# Crystals that contain arsenic, transverse speed of sound, density and mean nearest-neighbour distance

I ran PET-OMat-S calculations in UPET 0.3.1 on 17 crystals that contain arsenic to get their transverse speed of sound, density and mean nearest-neighbour distance. The table gives the results.

```
crystal,structure,transverse speed of sound (km/s),density (g/cm³),mean nearest-neighbour distance (Å)
MgAg2HgAs2S6,P1,1.7,4.679,2.374
Ba2Cu3As2O2,I4/mmm,2.4,6.372,2.383
B8Bi3SbAs4,I-4m2,3.4,6.926,2.183
GaIn4Sb3As2,Cm,2.0,5.365,2.675
Ga6As3PN2,P1,3.2,5.273,2.150
IrAs3,Im-3,2.9,8.697,2.478
AlInBiAs,Pmm2,1.9,5.650,2.648
ZnCdAs4,F222,1.9,5.404,2.533
Al3CuAs2Se2,P-4m2,2.9,4.110,2.452
Ga2InSb2As,Imm2,2.2,5.323,2.595
Ga3In3As4P2,Cm,2.5,4.934,2.492
InB2Sb2As,Imm2,2.8,5.878,2.262
Ga2BSb2As,Imm2,2.5,5.462,2.360
SnAs,rock salt,2.4,6.604,2.898
Co2AsP,P-6m2,3.0,7.187,2.341
Al3InSb3As,Cm,2.4,4.428,2.624
Al2Ga6In4Sb9As3,Cm,2.2,5.123,2.643
```

As a rule, a higher transverse speed of sound goes with a smaller mean nearest-neighbour distance in this table. Compare SnAs with MgAg2HgAs2S6: the first has the higher transverse speed of sound (2.4 km/s against 1.7 km/s) and still the larger mean nearest-neighbour distance (2.898 Å against 2.374 Å). For the 3 entries that contain phosphorus, the mean transverse speed of sound comes to 2.9 km/s, compared with 2.4 km/s for all others. Of all entries, B8Bi3SbAs4 comes out with the highest transverse speed of sound (3.4 km/s), while MgAg2HgAs2S6 has the lowest (1.7 km/s).